Here we have 6 crystals that contain phosphorus, and for each one the table lists the maximum zone-centre phonon frequency without LO shift, bulk modulus and formation energy, all calculated with MACE-MPA-0 in MACE 0.3.16.

```
crystal,structure,"max. phonon at Γ, no LO shift (cm⁻¹)",bulk modulus (GPa),formation energy (eV/atom)
Cs4VInP4,I222,332.12,22.5,-0.3911
Ga5AsP2N2,I-4m2,378.93,76.9,-0.2272
Al4AsP3,I-42m,409.31,94.6,-0.5964
MnCo4W3P4,Pm,410.10,212.7,-0.5085
CaHfPd4P4,C2/m,420.71,106.3,-0.7175
ZrHf3PC3,Pmmm,560.09,202.7,-0.9425
```

Broadly, crystals with a higher maximum zone-centre phonon frequency without LO shift also have a higher bulk modulus, though not every pair follows this. Take CaHfPd4P4 and MnCo4W3P4, though. The maximum zone-centre phonon frequency without LO shift of CaHfPd4P4 is higher, 420.71 cm⁻¹ to 410.10 cm⁻¹, but its bulk modulus, at 106.3 GPa, is lower than the 212.7 GPa of MnCo4W3P4.